Computed density and volume per atom of elemental crystals

Here is a table of 16 elemental crystals with their density and volume per atom, all calculated with PBE in the unnamed code.

| crystal | structure | density (g/cm³) | volume per atom (Å³) |
|---|---|---|---|
| Os | R-3m | 22.0 | 14.3 |
| Au | R-3m | 18.2 | 18.0 |
| Au | Pm-3m | 15.8 | 20.8 |
| Tl | fcc | 10.9 | 31.1 |
| Te | Pm-3n | 7.3 | 28.9 |
| Cr | P6/mmm | 7.3 | 11.8 |
| Sn | R-3m | 7.1 | 27.9 |
| In | P-62m | 6.8 | 28.0 |
| In | Pm-3n | 6.7 | 28.3 |
| As | C2/c | 5.5 | 22.6 |
| Ge | P42_12 | 4.6 | 26.3 |
| Ti | Pm-3n | 4.5 | 17.5 |
| C | P2_1 | 3.5 | 5.7 |
| Sr | P6_3mc | 2.7 | 54.8 |
| Sr | R-3m | 2.6 | 56.3 |
| Si | P42_12 | 2.2 | 21.7 |

Of all the entries, Sr (R-3m) comes out with the largest volume per atom (56.3 Å³) and C with the smallest (5.7 Å³). For these crystals, knowing the volume per atom does not help much in guessing the density. The density in g/cm³ is 1.6605 times the mean atomic mass in u divided by the volume per atom in Å³.